Table of surface energy, mean nearest-neighbour distance, work function and maximum atomic spin moment for films with (010) faces

This exercise uses 6 films with (010) faces. Their surface energy, mean nearest-neighbour distance, work function and maximum atomic spin moment come from calculations with PBE in VASP.

| crystal | crystal structure | film | surface energy (J/m²) | mean nearest-neighbour distance (Å) | work function (eV) | max. spin moment of an atom (μB) |
|---|---|---|---|---|---|---|
| CrNiTe2(010) | Imm2 | 17.1 Å | 0.66 | 2.65 | 4.6 | 3.569 |
| Fe3Co2Ni(010) | Cmmm | 5.8 Å | 2.32 | 2.43 | 4.8 | 2.926 |
| Fe2Co(010) | Fmmm | 10.1 Å | 2.31 | 2.43 | 4.8 | 2.757 |
| Co2Rh(010) | Immm | 3.6 Å | 2.20 | 2.40 | 4.6 | 1.929 |
| CoRhAs(010) | Pnma | 3.8 Å | 1.41 | 2.42 | 4.7 | 1.453 |
| Na2CuO2(010) | Immm | 6.8 Å | 0.61 | 2.09 | 3.1 | 0.479 |

Crystals with a larger maximum atomic spin moment mostly have a larger mean nearest-neighbour distance as well. The trend fails for Co2Rh(010) and CoRhAs(010). Their maximum atomic spin moment values are 1.929 μB and 1.453 μB. Their mean nearest-neighbour distance values are 2.40 Å and 2.42 Å. The mean nearest-neighbour distance of Co2Rh(010) is smaller, although its maximum atomic spin moment is larger. CrNiTe2(010) has the largest mean nearest-neighbour distance in the table, 2.65 Å. The smallest mean nearest-neighbour distance belongs to Na2CuO2(010), with 2.09 Å.